The ionisation energy and band gap of films that contain titanium

Here are 15 films that contain titanium, each with its ionisation energy and band gap. None of these numbers is measured. They come from HSE06 calculations that I ran in VASP. Before these calculations, I had relaxed the crystal structures with PBEsol.

| crystal | crystal structure | film | ionisation energy (eV) | band gap (eV) |
|---|---|---|---|---|
| HfTiO4(100) | Pmma | 3.9 Å | 8.2 | 4.4 |
| Cs2TiCl6(111) | Fm-3m | 17.6 Å | 7.5 | 3.7 |
| ZrTiO4(100) | Pmn2_1 | 5.8 Å | 8.6 | 5.7 |
| TiO2(001) | P2_1/c | 7.4 Å | 8.7 | 4.5 |
| TiGeO4(001) | P-42_1m | 17.6 Å | 6.9 | 3.3 |
| BaTiSe3(11-20) | P3m1 | 6.8 Å | 5.5 | 2.1 |
| TiSiN2O(010) | Cc | 8.7 Å | 6.0 | 3.0 |
| TiSiO4(110) | Imm2 | 9.7 Å | 7.1 | 2.0 |
| KLaTiO4(100) | P4/nmm | 7.6 Å | 5.5 | 4.4 |
| TiSi3C4(11-20) | P3m1 | 7.8 Å | 5.3 | 1.6 |
| CsRbTiF6(11-20) | P3m1 | 12.1 Å | 9.4 | 6.6 |
| CaTiO3(001) | Pnma | 5.3 Å | 7.1 | 4.6 |
| TiSnS4(110) | – | 8 Å, S at the surface | 6.6 | 1.4 |
| TiC(110) | zinc blende | 10.0 Å | 4.0 | 0.9 |
| MgTiIn2N4(11-20) | P-6m2 | 8.8 Å | 4.9 | 1.2 |

The highest ionisation energy in the table belongs to CsRbTiF6(11-20), at 9.4 eV, and the lowest to TiC(110), at 4.0 eV. Crystals with a higher ionisation energy mostly turn out to have a larger band gap as well. The tendency does not hold for TiSiO4(110) compared with KLaTiO4(100). Although the ionisation energy of TiSiO4(110) is higher (7.1 eV against 5.5 eV), its band gap, 2.0 eV, is smaller than the 4.4 eV of KLaTiO4(100). A second exception involves HfTiO4(100) and CaTiO3(001): HfTiO4(100) has the higher ionisation energy (8.2 eV against 7.1 eV), yet its band gap of 4.4 eV is smaller than the 4.6 eV of CaTiO3(001).